A table of density and volume per atom for crystals that contain barium

For 7 crystals that contain barium, we calculated the density and volume per atom using PBE as implemented in the unnamed plane-wave code, and the results are collected here. The mean atomic mass comes from the formula alone and needs no calculation.

| crystal | mean atomic mass (u) | density (g/cm³) | volume per atom (Å³) |
|---|---|---|---|
| BaNbI6 (Fm-3m) | 124 | 3.44 | 59.86 |
| Ba2C (P6/mmm) | 96 | 4.86 | 32.67 |
| BaCaBr4 (F-43m) | 83 | 4.04 | 34.04 |
| BaNb3 (Cu3Au type) | 104 | 7.84 | 22.02 |
| BaRe (R-3m) | 162 | 11.55 | 23.25 |
| Ba2C3 (Pm-3m) | 62 | 4.71 | 21.92 |
| BaOs2 (P6/mmm) | 173 | 13.96 | 20.54 |

BaNbI6 shows the largest volume per atom in the table, at 59.86 Å³, while BaOs2 shows the smallest, at 20.54 Å³. As a general tendency, the density is lower in crystals whose volume per atom is larger.

For BaRe and Ba2C3 the pattern is reversed: BaRe leads in volume per atom (23.25 Å³ against 21.92 Å³), yet its density is higher (11.55 g/cm³ against 4.71 g/cm³). BaRe takes up more room per atom than Ba2C3, yet it is denser. The reason is the mean atomic mass, 162 u for BaRe against 62 u for Ba2C3.